We look at 6 crystals of three elements. The table gives their mean nearest-neighbour distance and density of states near the Fermi level. The values were calculated in Quantum ESPRESSO with PBEsol. The mean atomic mass needs no calculation of the crystal. The formula is enough.

```
crystal            mean nearest-neighbour distance (Å)  DOS within 0.2 eV of the Fermi level (states/eV per atom)  mean atomic mass (u)
In4Sb3As (P3m1)                                 2.7479                                                      0.039                   112
MnNi2Sb (Heusler)                               2.5845                                                      0.546                    74
CaRu2P2 (I4/mmm)                                2.4780                                                      0.280                    61
Sc2GaP3 (P-6m2)                                 2.6073                                                      0.237                    42
YFeO3 (P6_3/mmc)                                1.9681                                                      0.494                    39
Mg2CdH6 (Fm-3m)                                 2.0606                                                      0.115                    19
```

In4Sb3As has the largest mean nearest-neighbour distance in the table, 2.7479 Å. The smallest mean nearest-neighbour distance belongs to YFeO3, with 1.9681 Å. Crystals with a higher mean atomic mass mostly have a larger mean nearest-neighbour distance as well. Not every pair follows the trend. Take MnNi2Sb and Sc2GaP3, with a mean atomic mass of 74 u and 42 u. The mean nearest-neighbour distance values are 2.5845 Å and 2.6073 Å. So the mean nearest-neighbour distance of MnNi2Sb is smaller, against the trend.